**Calculated volume per atom, elastic constant C11, elastic constant C12 and elastic constant C13 of crystals of space group P4mm**

Using SevenNet-0 as implemented in SevenNet, the volume per atom, elastic constant C11, elastic constant C12 and elastic constant C13 were computed for 8 crystals of space group P4mm. The table summarizes these values.

```
crystal	volume per atom (Å³)	C11 (GPa)	C12 (GPa)	C13 (GPa)
Sr2TiPbO6	14.482	195.5	65.11	60.0
ZnCrInFe	14.861	84.5	88.61	71.4
Fe4SbP	13.299	149.0	106.33	93.0
ZnCrGaFe	12.884	162.4	125.59	106.4
Ga4NiCu4Pt	13.645	122.9	131.31	123.4
Al5CoNi3Cu	12.263	175.2	134.74	134.8
Al3CoNiPt	12.848	179.8	163.88	158.6
Mn3Ni2Pt3	13.517	315.4	189.46	215.2
```

Sorting the crystals by elastic constant C12 gives exactly the same order as sorting them by elastic constant C13, without exception. In this set, Mn3Ni2Pt3 stands at the top in elastic constant C13, with 215.2 GPa, and Sr2TiPbO6 at the bottom, with 60.0 GPa.